How crystals that contain antimony differ in elastic constant C13, volume per atom and shear modulus

Collected below are 17 crystals that contain antimony and their elastic constant C13, volume per atom and shear modulus, each value the result of a PET-OMAD-S calculation in UPET 0.3.1.

| crystal | structure | C13 (GPa) | volume per atom (Å³) | shear modulus (GPa) |
|---|---|---|---|---|
| CaMg2SbN | P4/mmm | 26.50 | 18.26 | 58.1 |
| AlBSbP | P3m1 | 31.48 | 19.19 | 48.8 |
| PbSb2O6 | P-31m | 56.41 | 14.74 | 42.6 |
| Ga8SbP5N2 | R3m | 49.51 | 18.67 | 37.0 |
| Ga4SbAs2P | R3m | 32.57 | 23.39 | 35.2 |
| Al2SbP | R-3m | 57.64 | 19.15 | 34.9 |
| Al6SbAs4P | R3 | 32.98 | 23.35 | 34.9 |
| Al7SbAs6 | R3m | 34.15 | 23.71 | 34.3 |
| Al2Ga2SbP3 | P3m1 | 33.49 | 22.19 | 33.9 |
| In4SbP3 | I-42m | 44.63 | 27.40 | 27.7 |
| In8SbAs4P3 | R3m | 31.79 | 27.89 | 26.1 |
| Ga4InSb3As2 | R3m | 28.93 | 27.32 | 25.6 |
| Al2InSb3 | I-4m2 | 35.60 | 30.82 | 25.0 |
| ZnGeSb2 | I-42d | 38.55 | 28.10 | 24.8 |
| GaIn2SbP2 | P3m1 | 35.69 | 26.37 | 22.4 |
| AlIn3Sb4 | P3m1 | 23.07 | 33.13 | 20.9 |
| InB3Sb4 | R3m | 42.76 | 21.22 | 19.6 |

As a rule, the shear modulus falls as the volume per atom rises in this table. Not every pair fits. With a volume per atom of 27.40 Å³, In4SbP3 is ahead of InB3Sb4 at 21.22 Å³, but its shear modulus of 27.7 GPa is higher than the 19.6 GPa of InB3Sb4. The 7 crystals that contain indium have a mean volume per atom of 27.74 Å³, the others one of 21.07 Å³.